### Calculated surface energy and mean nearest-neighbour distance for films with (0001) faces

For 10 films with (0001) faces, the table reports the surface energy and mean nearest-neighbour distance, computed at the CHGNet 0.3.0 level in the chgnet package.

| crystal | crystal structure | film | surface energy (J/m²) | mean nearest-neighbour distance (Å) |
|---|---|---|---|---|
| Zn(0001) | hcp | 10.2 Å | 0.25 | 2.6644 |
| Ti2O3(0001) | R-3c | 4.7 Å | 0.81 | 1.8779 |
| Cu(0001) | hcp | 4.1 Å | 0.91 | 2.5210 |
| Mn3Ir(0001) | P6_3/mmc | 8.0 Å | 1.31 | 2.4713 |
| SiO2(0001) | P3_221 | 7.4 Å | 2.15 | 1.5894 |
| CrSi2(0001) | P6_222 | 4.2 Å | 0.62 | 2.3981 |
| Al(0001) | P6_3/mmc | 16.2 Å | 0.37 | 2.8378 |
| Fe3Mo(0001) | P6_3/mmc | 8.1 Å | 1.46 | 2.4927 |
| Ni(0001) | hcp | 16.1 Å | 1.71 | 2.4698 |
| Tl(0001) | hcp | 5.6 Å | 0.17 | 3.3906 |

Within the table, the surface energy is highest for SiO2(0001), at 2.15 J/m², and lowest for Tl(0001), at 0.17 J/m². Across the table, the mean nearest-neighbour distance mostly falls as the surface energy rises, though not in every case. One case that departs from this is Fe3Mo(0001), whose surface energy of 1.46 J/m² exceeds the 0.81 J/m² of Ti2O3(0001), while its mean nearest-neighbour distance of 2.4927 Å is larger than the 1.8779 Å of Ti2O3(0001).